We calculate the mean nearest-neighbour distance and density of 11 crystals of space group I4/mmm that contain carbon with PET-MAD-S 1.6, running UPET, and collect the results in this table. The mean atomic mass does not come from the calculations. It follows directly from the formula.

```
crystal   mean nearest-neighbour distance (Å)  mean atomic mass (u)  density (g/cm³)
Li2CN2                                 1.5605                    11              1.5
Ge2BC2                                 1.6443                    36              4.9
BaC2                                   1.8345                    54              3.9
TiNb2CN2                               2.1321                    46              7.1
HfNb2CN2                               2.2046                    67              9.9
ZrNb2CN2                               2.2056                    53              7.6
Ta2NbC3                                2.2245                    82             12.2
Ta3Nb2C5                               2.2278                    79             11.7
Zr2TiC3                                2.2342                    44              6.0
ZrHf2CN2                               2.2668                    81             11.1
Zr3HfC4                                2.3458                    63              8.0
```

The table's largest mean nearest-neighbour distance belongs to Zr3HfC4 (2.3458 Å), its smallest to Li2CN2 (1.5605 Å). A larger mean nearest-neighbour distance generally goes with a higher density in this table. Zr2TiC3 and HfNb2CN2 run against this tendency: Zr2TiC3 has the larger mean nearest-neighbour distance (2.2342 Å against 2.2046 Å), yet its density is lower (6.0 g/cm³ against 9.9 g/cm³). The mean nearest-neighbour distance follows no steady trend as one element moves down its group: TiNb2CN2 2.1321 Å, ZrNb2CN2 2.2056 Å, HfNb2CN2 2.2046 Å. The mean nearest-neighbour distance hardly separates ZrNb2CN2 (2.2056 Å) from Ta2NbC3 (2.2245 Å), yet their densities differ clearly, at 7.6 g/cm³ and 12.2 g/cm³.